Below are 9 crystals of three elements with their effective hole mass, mean nearest-neighbour distance, elastic constant C12 and minimum direct gap. We computed them with PBEsol, using ABINIT.

```
crystal           hole mass (mₑ)  mean nearest-neighbour distance (Å)  C12 (GPa)  minimum direct gap (eV)
Al4AsP3 (R3m)               0.33                                 2.38       53.8                      2.1
Zn2BeS3 (R3m)               0.50                                 2.20       58.7                      2.8
HfGeO4 (I-4m2)              3.81                                 1.93      102.0                      3.4
KSnP (P6_3mc)               0.39                                 2.81       19.1                      0.9
GaAlSb2 (I-42d)             0.10                                 2.65       38.8                      0.7
Zn2HgTe3 (I-4m2)            0.09                                 2.66       24.2                      0.4
Al4SbAs3 (I-42m)            0.21                                 2.48       50.3                      1.0
ScAlN2 (P4/mmm)             0.27                                 2.14       64.4                      0.6
LiNbCl6 (R-3)               1.51                                 2.38        9.9                      2.2
```

Where the elastic constant C12 is higher, the mean nearest-neighbour distance is usually smaller. GaAlSb2 is an exception. Its elastic constant C12 is higher than that of LiNbCl6 (38.8 GPa against 9.9 GPa), but its mean nearest-neighbour distance is larger (2.65 Å against 2.38 Å). The highest elastic constant C12 is found for HfGeO4 (102.0 GPa), the lowest elastic constant C12 for LiNbCl6 (9.9 GPa).